### Calculated maximum atomic spin moment and maximum gap near the Fermi level of point defects in crystals that contain oxygen

This table covers 16 point defects in crystals that contain oxygen. For each, it gives the maximum atomic spin moment and maximum gap near the Fermi level. We calculated them with WC in SIESTA 5.4.2. The crystal structures had been relaxed with PBE before these calculations.

| crystal | crystal structure | defect | max. spin moment of an atom (μB) | max. gap near the Fermi level (eV) |
|---|---|---|---|---|
| BiFeO3 | R3c | O vacancy, cell of 29 atoms | 3.709 | 0.4 |
| CaMn2O4 | Fddd | Ni-doped, cell of 28 atoms | 3.561 | 0.5 |
| Mn3Cd2O8 | P6_3mc | O vacancy (next to 1 Cd and 3 Mn), cell of 25 atoms | 2.780 | 0.5 |
| CdSnO3 | C2/m | Cd vacancy, cell of 29 atoms | 0.423 | 0.7 |
| MgZnO2 | P-4m2 | 12.5% Au | 0.325 | 1.0 |
| Ba2ScTaO6 | Amm2 | P-doped, cell of 30 atoms | 0.668 | 1.0 |
| CrInH2O4 | Pm | Hg-doped, cell of 32 atoms | 2.643 | 1.2 |
| La2CrAlO6 | R-3 | Al vacancy, cell of 39 atoms | 2.533 | 1.2 |
| AlGaO3 | R3c | Pb-doped, cell of 40 atoms | 0.237 | 1.6 |
| KNbO3 | R3m | Ti-doped, cell of 35 atoms | 0.091 | 2.2 |
| ZrTiO4 | P2_1 | Nb-doped, cell of 24 atoms | 0.292 | 2.5 |
| Al3InO6 | R3 | Al vacancy (site 1 of 3), cell of 39 atoms | 0.422 | 3.0 |
| Sc3InO6 | R3 | In vacancy, cell of 39 atoms | 0.564 | 3.3 |
| YScB2O6 | R-3 | B vacancy, cell of 39 atoms | 0.570 | 3.6 |
| Li3PO4 | Pmn2_1 | Sn-doped, cell of 32 atoms | 0.151 | 4.2 |
| SiO2 | P1 | Ga-doped, cell of 24 atoms | 0.247 | 5.4 |

Ga-doped SiO2 has the largest maximum gap near the Fermi level in the table, 5.4 eV. The O vacancy in BiFeO3 has the smallest, 0.4 eV. There is an inverse trend between the maximum gap near the Fermi level and the maximum atomic spin moment. Crystals with a larger maximum gap near the Fermi level mostly show a smaller maximum atomic spin moment. The B vacancy in YScB2O6 and Pb-doped AlGaO3 break the pattern. The maximum gap near the Fermi level is 3.6 eV for the B vacancy in YScB2O6 and 1.6 eV for Pb-doped AlGaO3. The maximum atomic spin moment is 0.570 μB for the B vacancy in YScB2O6 and 0.237 μB for Pb-doped AlGaO3, so that of the B vacancy in YScB2O6 is larger.